# Computed bulk modulus and density of crystals that contain phosphorus

Below are 9 crystals that contain phosphorus with their bulk modulus and density. The values were calculated with PET-MAD-S 1.6, using UPET.

```
crystal	bulk modulus (GPa)	density (g/cm³)
GaInP2 (P3m1)	71.0	4.459
Al7As5P2 (R3m)	70.7	3.338
AlGa2SbP2 (Imm2)	67.5	4.214
Ca12AsP3N4 (Pm)	63.9	2.797
GaIn3SbP3 (Pmm2)	59.8	4.987
Zn2Sn2SbAsP2 (P1)	58.7	5.149
CaZn2AsP (P2/m)	58.4	4.258
In6Sb3As2P (Cm)	49.7	5.504
K4BeAsP (R3m)	19.2	1.957
```

In this table the density and the bulk modulus show no clear relation. GaInP2 has the highest bulk modulus in the table (71.0 GPa). The lowest bulk modulus belongs to K4BeAsP (19.2 GPa).

Calculations of this kind do not show whether all of these crystals can be made, and some of them exist only on paper.